Mean nearest-neighbour distance, surface energy, electron affinity and minimum direct gap of films that contain silver

The table lists 6 films that contain silver with their mean nearest-neighbour distance, surface energy, electron affinity and minimum direct gap. We calculate all values with PBEsol in GPAW 26.7.0.

```
crystal         crystal structure   film  mean nearest-neighbour distance (Å)  surface energy (J/m²)  electron affinity (eV)  minimum direct gap (eV)
AgCl(001)               rock salt  8.2 Å                               2.6984                    0.2                   4.432                     2.49
AlAgTe2(11-20)               P3m1  6.6 Å                               2.6059                    0.2                   4.662                     0.62
CsAgCl2(001)                 Cmcm  8.3 Å                               2.7409                    0.2                   2.695                     2.71
AgBiS2(11-20)                R-3m  6.2 Å                               2.4332                    0.4                   4.515                     0.68
AgBi2S3Cl(010)             P2_1/m  9.9 Å                               2.5510                    0.5                   4.108                     1.19
SrAgSF(100)                P4/nmm  8.1 Å                               2.4328                    0.8                   2.990                     0.95
```

The table shows a trend. The surface energy is usually lower in crystals whose mean nearest-neighbour distance is larger. AgBiS2(11-20) has a mean nearest-neighbour distance of 2.4332 Å and a surface energy of 0.4 J/m². AgBi2S3Cl(010) has a larger mean nearest-neighbour distance, 2.5510 Å. Its surface energy, 0.5 J/m², is nonetheless higher. This pair goes against the trend.